# Table of minimum direct gap and ionisation energy for films with (110) faces

This table holds calculated values, not measured ones: the minimum direct gap and ionisation energy of 7 films with (110) faces, obtained with rSCAN in GPAW 26.7.0. The geometries were fixed in advance by a relaxation with PBE, and these calculations used them as they were.

```
crystal          crystal structure                     film  minimum direct gap (eV)  ionisation energy (eV)
SiC(110)               zinc blende         13.9 Å, H-capped                      2.1                     5.3
BP(110)                zinc blende                   11.3 Å                      1.4                     5.8
GaAs(110)              zinc blende                   10.2 Å                      1.2                     5.3
GaCuSe2(110)                 I-42d                   10.1 Å                      1.2                     5.4
Li2Zn3InN3(110)                  –  10 Å, In at the surface                      1.1                     4.4
GaSb(110)                        –  13 Å, Sb at the surface                      0.8                     4.8
LiZnN(110)                       –  10 Å, Li at the surface                      0.8                     3.9
```

The highest ionisation energy in the table belongs to BP(110), at 5.8 eV, and the lowest to LiZnN(110), at 3.9 eV. On the whole, the minimum direct gap is larger where the ionisation energy is higher, though not in every case. Compare GaCuSe2(110) with SiC(110). Although GaCuSe2(110) has the higher ionisation energy, 5.4 eV against 5.3 eV, its minimum direct gap of 1.2 eV is smaller than that of SiC(110), 2.1 eV.